# Effective hole mass, mean nearest-neighbour distance, effective electron mass and in-plane Young's modulus for a set of sheets that contain lead

We computed the effective hole mass, mean nearest-neighbour distance, effective electron mass and in-plane Young's modulus of 8 sheets that contain lead with PBEsol in GPAW. The values are listed below.

```
crystal   hole mass (mₑ)  mean nearest-neighbour distance (Å)  electron mass (mₑ)  in-plane Young's modulus (N/m)
PbBi2Se4             0.7                                2.922                 0.1                            81.7
PbBi2Te4             0.2                                3.107                 0.1                            69.5
PbClF                0.9                                2.675                 0.5                            52.5
PbBrF                0.9                                2.726                 0.4                            48.8
PbTe                 0.4                                2.981                 0.1                            47.8
PbCl2                1.9                                2.891                 0.4                            15.8
PbIBr                1.4                                3.089                 0.3                            14.1
PbI2                 1.1                                3.213                 0.3                            13.6
```

Among the crystals in the table, PbBi2Se4 has the highest in-plane Young's modulus (81.7 N/m) and PbI2 has the lowest in-plane Young's modulus (13.6 N/m). Looking down the table, one sees that the in-plane Young's modulus mostly runs opposite to the effective hole mass: crystals with a larger effective hole mass usually have a lower in-plane Young's modulus. The trend does not hold for PbClF and PbTe. Although PbClF has the larger effective hole mass of the two (0.9 mₑ against 0.4 mₑ), its in-plane Young's modulus is higher than that of PbTe (52.5 N/m against 47.8 N/m).